Calculated band gaps of crystals that contain aluminium

The table lists band gaps for 9 crystals that contain aluminium, calculated with LDA in GPAW. Unlike the other columns, the mean atomic mass follows from the formula alone.

```
crystal             band gap (eV)  mean atomic mass (u)
AlN (zinc blende)            3.24                 20.49
Al2S3 (I4_1md)               2.86                 30.03
NbAlO4 (P2/c)                3.39                 30.65
GaAlN2 (Cm)                  3.07                 31.18
ZnAlBS4 (I-4)                2.81                 33.06
Co3AlB (Pm-3m)               0.00                 42.92
Ti4TaNb2Al9 (Pmmm)           0.00                 50.07
AlCu9PtIr (Imm2)             0.00                 82.18
AlRe2B2 (Cmmm)               0.00                 84.20
```

Where the band gap is larger, the mean atomic mass is usually lower. This does not hold for NbAlO4 and AlN. Although NbAlO4 has the larger band gap (3.39 eV against 3.24 eV), its mean atomic mass of 30.65 u is higher than the 20.49 u of AlN.